Calculated values of the density, bulk modulus and mean nearest-neighbour distance are reported for 10 crystals that contain rhodium. Quantum ESPRESSO was used throughout, with PBEsol as the method. The mean atomic mass is included for reference and is derived from the chemical formula rather than from the calculations.

| crystal | structure | density (g/cm³) | mean atomic mass (u) | bulk modulus (GPa) | mean nearest-neighbour distance (Å) |
|---|---|---|---|---|---|
| RhIr3 | Cu3Au type | 20.3 | 169.9 | 366.46 | 2.6993 |
| Pt3Rh | Cu3Au type | 19.6 | 172.0 | 293.95 | 2.7437 |
| Rh3Ir | Cu3Au type | 15.2 | 125.2 | 321.20 | 2.6824 |
| RhRu | P4/mmm | 12.6 | 102.0 | 323.03 | 2.6560 |
| RhPb | P6/mmm | 12.6 | 155.1 | 130.75 | 2.7673 |
| GaRh | P2_13 | 10.4 | 86.3 | 197.04 | 2.5058 |
| Mg2AgRh | Heusler | 6.8 | 64.8 | 99.32 | 2.7429 |
| Al4Ni3Rh | Im-3m | 6.6 | 48.4 | 181.05 | 2.5113 |
| AlCu3Rh2O6 | C2/m | 6.5 | 43.3 | 184.47 | 1.8729 |
| Li2InRh | F-43m | 6.4 | 57.9 | 80.16 | 2.6925 |

Among the crystals considered, RhIr3 has the highest bulk modulus, at 366.46 GPa, while the lowest bulk modulus, 80.16 GPa, is obtained for Li2InRh. A higher density is generally accompanied by a higher bulk modulus, although the trend is not strict. This tendency does not hold for Pt3Rh and RhRu. Although Pt3Rh has the higher density of the two (19.6 g/cm³ against 12.6 g/cm³), its bulk modulus, 293.95 GPa, is lower than that of RhRu, 323.03 GPa.